Calculations with PBE, run in VASP 6.6.1, supplied the band gap and refractive index of the 9 crystals that contain potassium collected in the table below.

| crystal | band gap (eV) | long-wavelength refractive index |
|---|---|---|
| CsKCl2 (P4/mmm) | 4.584 | 1.523 |
| CsRb2KI2Br2 (I-4m2) | 3.814 | 1.608 |
| K2PtF6 (P-3m1) | 2.493 | 1.524 |
| KNaTe (half-Heusler) | 2.019 | 1.978 |
| K2PtCl4 (P4/mmm) | 1.812 | 1.633 |
| K2BiSbO6 (R3) | 1.521 | 1.941 |
| KNbO3 (cubic perovskite) | 1.512 | 2.558 |
| K2AgSbCl6 (Fm-3m) | 1.307 | 2.062 |
| KLaSn2O6 (Pmm2) | 1.140 | 2.175 |

The largest band gap in the table belongs to CsKCl2, at 4.584 eV, while KLaSn2O6 sits at the other end with 1.140 eV. In most cases, the crystals with the higher refractive index turn out to be the ones with the smaller band gap. The comparison between CsRb2KI2Br2 and K2PtF6 breaks the pattern. The refractive index is 1.608 for CsRb2KI2Br2 and 1.524 for K2PtF6, but the band gap of CsRb2KI2Br2, 3.814 eV, is larger than the 2.493 eV found for K2PtF6. Averaged over the 3 crystals that contain oxygen, the band gap comes to 1.391 eV. The remaining crystals average 2.671 eV.